This section turns to 8 crystals that contain strontium, whose net spin moments per atom were computed with r2SCAN as implemented in VASP and are listed in the table that follows. Structural relaxation had been performed earlier with PBE+U, and the resulting crystal structures were used as they were. The mean atomic mass requires no calculation, since it is fixed by the chemical formula alone.

| crystal | structure | net moment per atom (μB) | mean atomic mass (u) |
|---|---|---|---|
| SrFeBO4 | Ccc2 | 0.00 | 31.18 |
| Sr2MnGe2O7 | P-42_1m | 0.00 | 40.62 |
| Sr3ScCrO6 | R-3c | 0.00 | 41.44 |
| Sr2MnGaO5 | Ima2 | 0.44 | 42.21 |
| BaSrVO4 | Pna2_1 | 0.14 | 48.56 |
| Sr5Fe2IrO10 | I4/mmm | 0.14 | 50.11 |
| Sr4MnOsO8 | Cmmm | 0.07 | 51.69 |
| SrCo3Ir4O12 | Im-3 | 0.25 | 61.26 |

There is a general tendency for the mean atomic mass to increase along with the net spin moment per atom: a larger net spin moment per atom usually goes together with a higher mean atomic mass. An exception can be seen in Sr2MnGaO5 compared with Sr4MnOsO8, since Sr2MnGaO5 has a larger net spin moment per atom (0.44 μB as opposed to 0.07 μB) but a lower mean atomic mass (42.21 u as opposed to 51.69 u).